The table below lists the elastic constant C13, isotopically pure lattice thermal conductivity at 300 K and effective electron mass of 7 crystals of space group P3m1 that contain phosphorus, all calculated with PBEsol in the unnamed plane-wave code.

```
crystal     C13 (GPa)  lattice thermal conductivity at 300 K, single isotopes (W/(m K))  electron mass (mₑ)
AlGa5As2P4       30.9                                                              24.0               0.222
Al2In4As5P       33.3                                                              14.0               0.034
AlIn5As3P3       35.7                                                              19.4               0.030
Al3SbAsP         36.5                                                              26.8               0.331
Al6As5P          37.5                                                              40.9               0.412
B3SbAsP          41.9                                                             183.1               0.326
Al5InP6          44.3                                                              32.1               0.396
```

Al5InP6 tops the list for elastic constant C13 with 44.3 GPa, while AlGa5As2P4 comes last with 30.9 GPa. Where the isotopically pure lattice thermal conductivity at 300 K is higher, the elastic constant C13 is mostly higher too. Not every pair fits. With an isotopically pure lattice thermal conductivity at 300 K of 24.0 W/(m K), AlGa5As2P4 is ahead of Al2In4As5P at 14.0 W/(m K), but its elastic constant C13 of 30.9 GPa is lower than the 33.3 GPa of Al2In4As5P.